# Formation energy, elastic constant C11, elastic constant C12 and estimated Vickers hardness in a set of crystals of three elements

Below are 6 crystals of three elements. Their formation energy, elastic constant C11, elastic constant C12 and estimated Vickers hardness come from SCAN calculations carried out in VASP 6.6.1.

```
crystal   structure  formation energy (eV/atom)  C11 (GPa)  C12 (GPa)  estimated Vickers hardness (GPa)
GaB3P4        P-43m                     -0.2709     252.96         64                             18.14
Al4As3P       P-43m                     -0.6335     118.62         58                              6.91
Al4SbAs3      P-43m                     -0.4713     108.78         52                              6.24
Al3SbAs2       P3m1                     -0.4299     126.56         40                              6.01
Al2SbAs       P-4m2                     -0.3666     121.68         24                              5.68
Al4Sb3As      I-42m                     -0.2912      93.03         44                              5.28
```

Of all entries, GaB3P4 has the highest estimated Vickers hardness (18.14 GPa) and Al4Sb3As has the lowest (5.28 GPa). A higher elastic constant C12 tends to go with a higher estimated Vickers hardness in this table. The tendency does not hold for Al4Sb3As and Al3SbAs2. Although Al4Sb3As has the higher elastic constant C12, 44 GPa compared with 40 GPa, its estimated Vickers hardness of 5.28 GPa is lower than the 6.01 GPa of Al3SbAs2.